Calculations with MACE-MPA-0 in MACE were carried out for 10 crystals of space group Pm-3m. The table lists the resulting elastic constant C44 and Poisson's ratio.

| crystal | C44 (GPa) | Poisson's ratio |
|---|---|---|
| Mg3ZnO4 | 120.1 | 0.2369 |
| Sc3GaN | 101.2 | 0.1905 |
| Sc3InN | 97.5 | 0.1878 |
| Sc3AlN | 92.5 | 0.1964 |
| ZrIn3N4 | 78.8 | 0.3082 |
| Cr3InN | 71.4 | 0.2674 |
| Cr3GaN | 59.7 | 0.3404 |
| La3YN | 36.5 | 0.2575 |
| HfNb3N4 | 28.9 | 0.3941 |
| Bi | 3.4 | 0.3447 |

The elastic constant C44 was highest for Mg3ZnO4 (120.1 GPa) and lowest for Bi (3.4 GPa). A higher elastic constant C44 mostly went together with a lower Poisson's ratio. Against the tendency, Mg3ZnO4 shows a higher elastic constant C44 than Sc3InN (120.1 GPa vs. 97.5 GPa), while its Poisson's ratio is higher (0.2369 vs. 0.1878). Of the entries, 3 contain scandium. Their mean elastic constant C44 was 97.1 GPa, against 57.0 GPa for the others. The elastic constant C44 showed no steady direction down the group: Sc3AlN 92.5 GPa, Sc3GaN 101.2 GPa, Sc3InN 97.5 GPa.